Density, electronic permittivity, static permittivity and mean nearest-neighbour distance across crystals that contain zirconium

The numbers below are calculated, not measured: density, electronic permittivity, static permittivity and mean nearest-neighbour distance for 11 crystals that contain zirconium, obtained with r2SCAN+D3(BJ)-ATM in the unnamed plane-wave code.

| crystal | structure | density (g/cm³) | electronic relative permittivity | static relative permittivity | mean nearest-neighbour distance (Å) |
|---|---|---|---|---|---|
| ZrHfO4 | I-4m2 | 6.540 | 3.998 | 13.75 | 2.0633 |
| Zr2SiGeO8 | I-4m2 | 5.027 | 4.008 | 13.70 | 1.7555 |
| SrZrO3 | I4/mcm | 5.448 | 4.248 | 42.30 | 2.1915 |
| BaZrO3 | I4/mcm | 6.216 | 4.484 | 50.10 | 2.2613 |
| Sr2ZrTiO6 | I4/m | 5.316 | 4.838 | 67.13 | 2.1022 |
| Zr2N2O | I4/mmm | 4.246 | 5.294 | 13.94 | 2.0385 |
| Zr3TiN4O2 | Amm2 | 4.056 | 5.821 | 17.30 | 1.9626 |
| ZrTiN2O | I4mm | 3.842 | 6.458 | 22.99 | 1.9280 |
| ZrTi3N4O2 | Amm2 | 3.595 | 7.130 | 24.87 | 1.8965 |
| Zr2TiZn3N6 | P31m | 6.050 | 8.600 | 52.62 | 2.0070 |
| ZrHfP2I2 | Pm | 5.806 | 9.380 | 16.59 | 2.6883 |

As a rough rule, crystals with a higher density here also tend to have a larger mean nearest-neighbour distance, though not in every case. ZrHfO4 and ZrHfP2I2 go against the trend. The density is higher for ZrHfO4 (6.540 g/cm³ versus 5.806 g/cm³), but the mean nearest-neighbour distance of ZrHfO4 (2.0633 Å) is smaller than that of ZrHfP2I2 (2.6883 Å).